# Results for films that contain sulfur: band gap, ionisation energy and electron affinity

For 10 films that contain sulfur, the table gives the band gap, ionisation energy and electron affinity as calculated with MS2. The calculations were run in VASP. The crystal structures used here were relaxed beforehand with PBEsol.

| crystal | crystal structure | film | band gap (eV) | ionisation energy (eV) | electron affinity (eV) |
|---|---|---|---|---|---|
| RuS2(110) | Pa-3 | 7.9 Å | 0.4 | 4.9 | 4.51 |
| GePbSeS(010) | Pmn2_1 | 11.5 Å | 0.8 | 3.6 | 2.78 |
| SnS(010) | Pnma | 4.0 Å | 1.4 | 5.3 | 3.91 |
| Pb5SeS4(11-20) | R-3m | 8.4 Å | 1.4 | 4.7 | 3.32 |
| KLiZnS2(100) | I-4m2 | 5.9 Å | 1.6 | 4.6 | 2.93 |
| Zr3S2O4(100) | – | 8 Å, S at the surface | 1.7 | 6.8 | 5.11 |
| SiS2(110) | I-42d | 13.3 Å | 2.8 | 7.0 | 4.20 |
| MgS(001) | rock salt | 5.2 Å | 3.8 | 6.0 | 2.18 |
| K4TeC4S3N4(010) | – | 13 Å, Te at the surface | 4.0 | 5.7 | 1.69 |
| KCSN(010) | – | 13 Å, S at the surface | 4.6 | 6.1 | 1.50 |

As a general tendency, the band gap and the ionisation energy rise together: crystals whose band gap is larger usually have a higher ionisation energy. This does not hold for K4TeC4S3N4(010) and Zr3S2O4(100). Although K4TeC4S3N4(010) has the larger band gap of the two (4.0 eV against 1.7 eV), its ionisation energy is lower, at 5.7 eV against 6.8 eV. Among the crystals, 3 contain potassium. Their mean band gap is 3.4 eV, compared with 1.8 eV for the remaining ones. Looking at the band gap column, KCSN(010) comes out on top with 4.6 eV and RuS2(110) at the bottom with 0.4 eV.